# Table of density and mean nearest-neighbour distance for crystals of space group P-3m1

Below are the density and mean nearest-neighbour distance of 12 crystals of space group P-3m1. They were calculated, not measured. The method was PBEsol, and the program was Quantum ESPRESSO 7.5. Unlike the other columns, the mean atomic mass is fixed by the formula.

```
crystal      density (g/cm³)  mean atomic mass (u)  mean nearest-neighbour distance (Å)
K3NaTe2O8                3.6                 37.39                               2.0426
AlMoN2                   6.9                 37.74                               2.0536
Al3Co2                   5.0                 39.76                               2.3985
Al6Co2NiRu3              7.2                 53.47                               2.4951
Ba2CaSi6                 3.9                 53.69                               2.6563
ZnCd2O3                  7.9                 56.37                               2.2523
Hf2NbO6                  9.6                 60.65                               2.1602
ZrHfNbN3                10.0                 67.44                               2.2219
TiNb3Al2Ru6              9.4                 82.25                               2.6463
La3C2I                   6.5                 94.61                               2.7514
IrRu6                   14.1                114.09                               2.6275
In4Au3Sn2               10.1                143.07                               2.8298
```

Crystals with a higher density mostly have a higher mean atomic mass as well. AlMoN2 does not fit this pattern when set beside Ba2CaSi6. Its density is higher, 6.9 g/cm³ against 3.9 g/cm³. Its mean atomic mass is lower, 37.74 u against 53.69 u. Comparison: Ba2CaSi6 against AlMoN2. The mean atomic mass is larger for Ba2CaSi6. Its volume per atom is also larger, 23.14 Å³ against 9.10 Å³. Density equals mean atomic mass divided by volume per atom. The volume difference is the reason Ba2CaSi6 is less dense. IrRu6 has the highest density of the table, 14.1 g/cm³. K3NaTe2O8 has the lowest, 3.6 g/cm³.